# Reflectance at 589 nm, density and median optical transition energy across a set of crystals that contain oxygen

Calculations with r2SCAN in VASP 6.6.1 provide the reflectance at 589 nm, density and median optical transition energy of the 9 crystals that contain oxygen gathered in the table below.

\begin{tabular}{lrrrr}
\hline
crystal & structure & reflectance at 589 nm (\%) & density (g/cm³) & median optical transition energy (eV) \\
\hline
TaInSn2O6 & Fm-3m & 23.2 & 7.6 & 5.58 \\
La2AlGaO6 & R-3 & 13.1 & 6.9 & 9.37 \\
SrSnO3 & I4/mcm & 11.4 & 6.3 & 9.52 \\
LaLuAl2O6 & P-3m1 & 10.6 & 6.3 & 10.60 \\
TeO2 & P4\_12\_12 & 17.0 & 5.9 & 6.50 \\
SrCaSn2O6 & P4/mmm & 10.6 & 5.8 & 9.31 \\
Zn2SiO4 & I-42d & 8.0 & 4.7 & 11.63 \\
Ca2GeO4 & I4/mmm & 10.3 & 4.4 & 9.86 \\
Mg4SeO3 & Pm-3m & 11.1 & 3.7 & 8.99 \\
\hline
\end{tabular}

The reflectance at 589 nm broadly follows the density, so that crystals whose density is higher tend to have a reflectance at 589 nm that is higher too. A departure from this tendency is seen for Zn2SiO4 and Mg4SeO3. Of the two, Zn2SiO4 has the higher density, 4.7 g/cm³ compared with 3.7 g/cm³, whereas its reflectance at 589 nm, 8.0 %, is lower than the 11.1 % of Mg4SeO3. TeO2, with a density of 5.9 g/cm³, and SrCaSn2O6, with 5.8 g/cm³, are hardly to be told apart by this measure, but their reflectances at 589 nm, 17.0 % and 10.6 %, are clearly different.